For 11 point defects in crystals that contain platinum, the maximum shift of a host atom and outward shift of the neighbours were calculated with EAM using LAMMPS 22 Jul 2025. The results are collected in the following table.

```
crystal     crystal structure                                                                               defect  max. shift of a host atom (Å)  mean outward shift of neighbours (Å)
NiCuPt           half-Heusler                                                         Cu vacancy, cell of 23 atoms                          0.672                                 −0.23
AgPt3                    Cmmm                Ag vacancy, +0.5% biaxial strain in the (110) plane, cell of 31 atoms                          0.090                                 −0.08
AuPt7                   Fm-3m                                                         Au vacancy, cell of 31 atoms                          0.060                                 −0.06
AuPt3                    C2/c                                                         Au vacancy, cell of 31 atoms                          0.121                                 −0.05
Pd2Pt                   P-3m1                                                         Pt vacancy, cell of 23 atoms                          0.094                                 −0.04
FeNi4Pd2Pt               Pmm2  Ni vacancy (site 4 of 4), −0.5% biaxial strain in the (010) plane, cell of 31 atoms                          0.121                                 −0.04
Fe6PdPt                P4/mmm                                                  Fe-on-Pd antisite, cell of 32 atoms                          0.047                                 −0.04
CoNiPt                   P3m1                                                  Co-on-Pt antisite, cell of 27 atoms                          0.028                                 −0.03
FeNi6Pt                 Fm-3m                                                  Ni-on-Pt antisite, cell of 32 atoms                          0.021                                 −0.02
Co2NiPt                P4/mmm                                                  Co-on-Ni antisite, cell of 32 atoms                          0.004                                  0.00
FeCo2Ni4Pt              P-4m2                                                  Pt-on-Fe antisite, cell of 32 atoms                          0.027                                  0.02
```

The largest maximum shift of a host atom in the table belongs to the Cu vacancy in NiCuPt, at 0.672 Å. The smallest belongs to the Co-on-Ni antisite in Co2NiPt, at 0.004 Å. The maximum shift of a host atom and the outward shift of the neighbours tend to move in opposite directions: where the maximum shift of a host atom is larger, the outward shift of the neighbours is mostly smaller. Comparing the Ni vacancy in FeNi4Pd2Pt with the Au vacancy in AuPt7 gives a counterexample. The maximum shift of a host atom is larger for the Ni vacancy in FeNi4Pd2Pt (0.121 Å against 0.060 Å), while the outward shift of the neighbours is larger (−0.04 Å against −0.06 Å).